### The band gap, mean nearest-neighbour distance and density of crystals of space group R3

For 13 crystals of space group R3 we compute the band gap, mean nearest-neighbour distance and density with r2SCAN, using the unnamed plane-wave code, and collect the results in the table below.

```
crystal,band gap (eV),mean nearest-neighbour distance (Å),density (g/cm³)
ScAlGa2O6,4.8,1.916,5.2
ScAl2InO6,4.2,1.920,5.2
SrCaTi2O6,4.1,1.981,4.2
Al3BiO6,3.2,1.920,6.4
LuGaIn2O6,2.7,2.052,7.8
MgTi2GeO6,1.8,1.937,4.4
Na2Nb2S3O3,1.4,2.161,3.8
Si7C,0.0,2.092,2.7
Mg2CdHg3O6,0.0,2.063,7.8
Si7Sn,0.0,2.373,3.3
Pd4Te5Se3,0.0,2.664,7.8
Pd4TeSe7,0.0,2.493,7.3
Al4Pt3Ir,0.0,2.570,12.8
```

- Averaged over the 8 crystals that contain oxygen, the band gap is 2.8 eV. For the rest of the table it is 0.0 eV.
- A larger band gap tends to go with a smaller mean nearest-neighbour distance in this table.
- One exception concerns Na2Nb2S3O3 and Mg2CdHg3O6: Na2Nb2S3O3 has the larger band gap, 1.4 eV compared with 0.0 eV, but its mean nearest-neighbour distance, 2.161 Å, is larger than the 2.063 Å of Mg2CdHg3O6.

These calculations leave open whether each of the crystals can actually be made, and some are known only on paper.